For 14 crystals of space group I4/mmm, the volume per atom and density of states near the Fermi level were calculated with PBEsol, using the unnamed plane-wave code, and are listed in the table.

```
crystal     volume per atom (Å³)  DOS within 0.2 eV of the Fermi level (states/eV per atom)
Mg                        22.501                                                      0.433
InAu4Sn2Sb                22.461                                                      0.420
LaPt2Si2                  17.904                                                      0.608
HfAl3                     16.911                                                      0.319
InBi3N4                   15.577                                                      0.100
YCo2Ge2                   15.249                                                      0.627
NbAl5Ir2                  14.805                                                      0.136
Pd3Pt                     14.636                                                      2.027
CaFe2P2                   13.825                                                      0.411
W2Si3                     13.614                                                      0.566
Sr2IrO4                   13.571                                                      0.510
VPb2O4                    13.308                                                      0.323
HfNb3N4                   10.729                                                      0.459
Hf2Si3N5                  10.179                                                      0.219
```

Among these crystals, Mg has the largest volume per atom (22.501 Å³) and Hf2Si3N5 the smallest (10.179 Å³). Knowing the density of states near the Fermi level of a crystal here says little about its volume per atom.